**Computed maximum shift of a host atom and outward shift of the neighbours of titanium vacancies**

The maximum shift of a host atom and outward shift of the neighbours in the following table are calculated values. They were obtained with PBE in Quantum ESPRESSO 7.5 for 12 titanium vacancies.

| crystal | crystal structure | defect | max. shift of a host atom (Å) | mean outward shift of neighbours (Å) |
|---|---|---|---|---|
| Ti2P | P-62m | Ti vacancy (11-fold site), cell of 26 atoms | 0.19 | -0.028 |
| TiNbSi4 | Amm2 | Ti vacancy, cell of 29 atoms | 0.18 | -0.105 |
| Ti4ZnSiC2 | P-6m2 | Ti vacancy (site 2 of 2), cell of 31 atoms | 0.11 | 0.076 |
| Ba2ZrTiO6 | Fm-3m | Ti vacancy, cell of 39 atoms | 0.13 | 0.132 |
| BaSrTi2O6 | P4mm | Ti vacancy (6-fold site), cell of 29 atoms | 0.39 | 0.196 |
| TiSiO4 | P2 | Ti vacancy (site 2 of 3), cell of 35 atoms | 1.06 | -0.199 |
| TiTa3C4 | Pm-3m | Ti vacancy, cell of 31 atoms | 0.06 | 0.057 |
| Ti2N | P4_2/mnm | Ti vacancy, cell of 23 atoms | 0.11 | 0.026 |
| HfTiW4 | F-43m | Ti vacancy, cell of 23 atoms | 0.01 | 0.006 |
| TiRu | CsCl type | Ti vacancy, cell of 31 atoms | 0.08 | 0.024 |
| Ti2CN | R-3m | Ti vacancy (next to 3 C and 3 N), cell of 31 atoms | 0.11 | 0.069 |
| TiN | rock salt | Ti vacancy, cell of 31 atoms | 0.06 | 0.041 |

- For these crystals, knowing the maximum shift of a host atom tells you little about the outward shift of the neighbours.
- The largest outward shift of the neighbours in the table belongs to the Ti vacancy in BaSrTi2O6 and the smallest outward shift of the neighbours to the Ti vacancy in TiSiO4.
- Among the crystals in the table, 3 contain silicon. Their mean outward shift of the neighbours is -0.076 Å, compared with 0.058 Å for all others.